### Calculated values of Fermi velocity and density of states near the Fermi level for crystals of three elements

Listed below are 18 crystals of three elements. For each, the Fermi velocity and density of states near the Fermi level were obtained by calculation with LDA in GPAW. The structures used here are those obtained earlier by relaxation with rev-vdW-DF2.

```
crystal         mean Fermi velocity (×10⁵ m/s)  DOS within 0.2 eV of the Fermi level (states/eV per atom)
PtTeSe (P3m1)                              5.3                                                       0.36
Cr2TeSe (P4mm)                             2.1                                                       0.93
Cu2AsCl (P4mm)                             4.8                                                       0.33
BSbN2 (Cmm2)                               4.4                                                       0.37
VGe2Bi (R3m)                               2.4                                                       0.80
B2PN (P-3m1)                               9.6                                                       0.29
Ni2SeS (P4mm)                              3.2                                                       1.17
CdTe2C (R3m)                               4.7                                                       0.48
Ge2PbC (P3m1)                              5.6                                                       0.46
Fe2TeSe (P4mm)                             2.4                                                       0.92
SiSbI (P3m1)                               5.6                                                       0.46
ZnSnTe2 (P4mm)                             5.9                                                       0.41
HgBiS2 (P3m1)                              4.5                                                       0.40
CoSO (P3m1)                                1.9                                                       0.98
GaAgTe2 (R3m)                              6.3                                                       0.59
SiSn2C (P-6m2)                             3.9                                                       0.43
GaCuO2 (P4mm)                              5.3                                                       0.35
Ni2AsCl (P4mm)                             2.5                                                       0.80
```

The highest Fermi velocity in the table belongs to B2PN, with 9.6 ×10⁵ m/s, and the lowest to CoSO, with 1.9 ×10⁵ m/s. The Fermi velocity and the density of states near the Fermi level tend to move in opposite directions across the table.

An exception is GaAgTe2 compared with BSbN2. Although GaAgTe2 has the higher Fermi velocity, 6.3 ×10⁵ m/s against 4.4 ×10⁵ m/s, its density of states near the Fermi level of 0.59 states/eV per atom is higher than the 0.37 states/eV per atom of BSbN2. Another case of this kind concerns ZnSnTe2 and Cu2AsCl. Although the Fermi velocity of ZnSnTe2 (5.9 ×10⁵ m/s) is higher than that of Cu2AsCl (4.8 ×10⁵ m/s), the density of states near the Fermi level of ZnSnTe2, 0.41 states/eV per atom, is higher than the 0.33 states/eV per atom found for Cu2AsCl.